**Minimum direct gaps of crystals that contain selenium**

For 13 crystals that contain selenium I calculated the minimum direct gaps with HSE06@PBE, running the calculations in GPAW 26.7.0. The table lists the results. Before these calculations, the crystal structures were relaxed with PBE. The mean atomic mass follows from the chemical formula alone, so it is not a computed result.

| crystal | structure | mean atomic mass (u) | minimum direct gap (eV) |
|---|---|---|---|
| ZrHf2SiSe8 | Cm | 92.34 | 1.2 |
| HfSiGeSe6 | P2 | 83.67 | 1.5 |
| Ca4SeCI2 | C2/m | 63.14 | 1.8 |
| Cd2SeS | Pmn2_1 | 83.96 | 1.4 |
| Cd2TeSe | P-4m2 | 107.85 | 1.1 |
| Sb4Te5Se | Cm | 120.40 | 0.5 |
| NaLiSe | half-Heusler | 36.30 | 3.4 |
| Zn2Cd4Se3S3 | P3m1 | 76.12 | 1.4 |
| Zn6Te2Se3S | P3m1 | 76.37 | 1.1 |
| SnPb2Te2Se | Imm2 | 144.55 | 1.0 |
| Bi2Sb2Te3Se3 | Cm | 128.12 | 1.1 |
| SnPb4Te4Se | Imm2 | 153.69 | 0.7 |
| AlH3Se3 | P2_12_12_1 | 38.13 | 2.5 |

The minimum direct gap ranges from 0.5 eV for Sb4Te5Se up to 3.4 eV for NaLiSe. The minimum direct gap and the mean atomic mass tend to run against each other: where the minimum direct gap is larger, the mean atomic mass is mostly lower. Against this tendency, the mean atomic mass of ZrHf2SiSe8 (92.34 u) is higher than that of Zn6Te2Se3S (76.37 u), although ZrHf2SiSe8 has a larger minimum direct gap (1.2 eV against 1.1 eV). The 6 crystals that contain tellurium have a mean minimum direct gap of 0.9 eV, the others one of 1.9 eV.